# Crystals of space group P312: transverse speed of sound, refractive index, static permittivity and lattice parameter a

This data set contains 8 crystals of space group P312. For each, VASP 6.6.1 with PBEsol provides the calculated transverse speed of sound, refractive index, static permittivity and lattice parameter a.

\begin{tabular}{lrrrr}
\hline
crystal & transverse speed of sound (km/s) & long-wavelength refractive index & static relative permittivity & a (Å) \\
\hline
BaTaSbO6 & 2.50 & 1.956 & 13 & 5.373 \\
PbSbAsO6 & 2.74 & 2.138 & 17 & 5.137 \\
CaBiAsO6 & 2.90 & 2.093 & 12 & 5.222 \\
SrPtTeO6 & 2.64 & 2.115 & 9 & 5.240 \\
SrBiSbO6 & 2.58 & 2.002 & 10 & 5.445 \\
LiMgAlF6 & 4.14 & 1.432 & 6 & 4.826 \\
GaBiTeO6 & 3.00 & 2.275 & 22 & 5.180 \\
BaBiAsO6 & 2.49 & 2.056 & 12 & 5.295 \\
\hline
\end{tabular}

SrBiSbO6 has the largest lattice parameter a in the table, at 5.445 Å, and LiMgAlF6 has the smallest, at 4.826 Å. The data show a tendency for the lattice parameter a to fall as the transverse speed of sound rises, so crystals with a higher transverse speed of sound mostly show a smaller lattice parameter a. SrBiSbO6 and BaBiAsO6 run against this tendency: SrBiSbO6 has the higher transverse speed of sound (2.58 km/s against 2.49 km/s), yet its lattice parameter a is larger (5.445 Å against 5.295 Å). Averaged over the 3 crystals that contain antimony, the lattice parameter a comes to 5.318 Å. The other crystals give a mean of 5.153 Å.